Calculations with PBE in VASP 6.6.1 gave the volume per atom and effective hole mass of 13 crystals of 5 elements, which are listed in the table.

| crystal | structure | volume per atom (Å³) | hole mass (mₑ) |
|---|---|---|---|
| Sc2GaInCd2C4 | I-42m | 16.58 | 0.980 |
| LaTiAlPbO6 | F-43m | 11.77 | 0.945 |
| NaCu2AuHg2I8 | F222 | 38.83 | 0.496 |
| Al2GaIn2As4P | Cm | 25.16 | 0.112 |
| Ba3ZrTiSnO9 | Amm2 | 14.33 | 1.357 |
| ZnBeCd3Te4Se | C222 | 30.60 | 0.203 |
| Zn3Cd3Te2Se2S2 | Pm | 27.20 | 0.264 |
| MgZn2CdTeS3 | Pmm2 | 24.47 | 0.522 |
| MgZn2CdTe2Se2 | Cmm2 | 29.01 | 0.233 |
| SrZrTiPbO6 | Pmm2 | 13.89 | 0.586 |
| K3Nb2Ag6PS12 | I222 | 24.99 | 0.561 |
| AlGaIn2As2P2 | P1 | 25.01 | 0.104 |
| NaH6SeO6F | R3 | 9.13 | 5.657 |

In general, the effective hole mass was smaller where the volume per atom was larger. NaCu2AuHg2I8 and AlGaIn2As2P2 went against this tendency. NaCu2AuHg2I8 had the larger volume per atom (38.83 Å³ against 25.01 Å³), yet its effective hole mass (0.496 mₑ) was larger than that of AlGaIn2As2P2 (0.104 mₑ). NaCu2AuHg2I8 had the largest volume per atom, at 38.83 Å³, and NaH6SeO6F the smallest, at 9.13 Å³.